Calculated maximum atomic spin moment and band gap of crystals that contain nickel

Here we consider 8 crystals that contain nickel and report their maximum atomic spin moment and band gap, which were calculated at the PBE level with CP2K 2026.2. The geometries were taken from an earlier relaxation with r2SCAN. The mean atomic mass is not a result of the calculations but follows directly from the chemical formula.

```
crystal           max. spin moment of an atom (μB)  mean atomic mass (u)  band gap (eV)
KNaNiF4 (I4mm)                               1.601                  28.1           2.04
CrNiO4 (Cmcm)                                1.483                  29.1           0.45
MgNi2O4 (I4_1/a)                             0.771                  29.4           0.00
CaMgNi4O8 (I-4)                              0.754                  30.5           0.21
CaNi2O4 (I4_1/a)                             0.737                  31.6           0.54
Ca2NiWO6 (I4/m)                              1.619                  41.9           1.02
Sr2NiWO6 (I4/m)                              1.639                  51.4           1.31
Ba2NiWO6 (Fm-3m)                             1.653                  61.3           1.35
```

The band gap ranges from 0.00 eV for MgNi2O4 to 2.04 eV for KNaNiF4. In most cases, a crystal with a larger band gap than another also has a larger maximum atomic spin moment. An example of an exception is provided by KNaNiF4 and Sr2NiWO6. The band gap is larger for KNaNiF4 (2.04 eV) than for Sr2NiWO6 (1.31 eV), but the maximum atomic spin moment is smaller for KNaNiF4, at 1.601 μB against 1.639 μB. If we separate the 3 crystals that contain tungsten from the rest, their mean band gap is 1.23 eV, against 0.65 eV for the others. As a rule, band gaps from PBE come out smaller than the measured values.